The table lists the mean nearest-neighbour distance, surface energy and band gap of 7 films that contain antimony, calculated with PBE in VASP.

| crystal | crystal structure | film | mean nearest-neighbour distance (Å) | surface energy (J/m²) | band gap (eV) |
|---|---|---|---|---|---|
| TiCoSb(110) | half-Heusler | 12.5 Å | 2.464 | 1.7 | 0.259 |
| NaSbO3(10-11) | R-3 | 13.5 Å | 2.056 | 0.9 | 1.786 |
| CoSb2(001) | P2_1/c | 8.8 Å | 2.473 | 0.8 | 0.000 |
| Al4SbAs3(11-20) | R3m | 6.2 Å | 2.495 | 0.7 | 0.153 |
| ZnSnSb2(110) | I-42d | 6.8 Å | 2.719 | 0.5 | 0.000 |
| In3SbAsP(100) | Imm2 | 4.4 Å | 2.609 | 0.3 | 0.959 |
| BiSbO4(010) | Cmmm | 14.9 Å | 2.068 | 0.3 | 1.257 |

Crystals with larger band gaps mostly have smaller mean nearest-neighbour distances. The trend does not always hold. In3SbAsP(100) has a larger band gap than CoSb2(001) (0.959 eV against 0.000 eV), yet its mean nearest-neighbour distance is larger: 2.609 Å compared with 2.473 Å.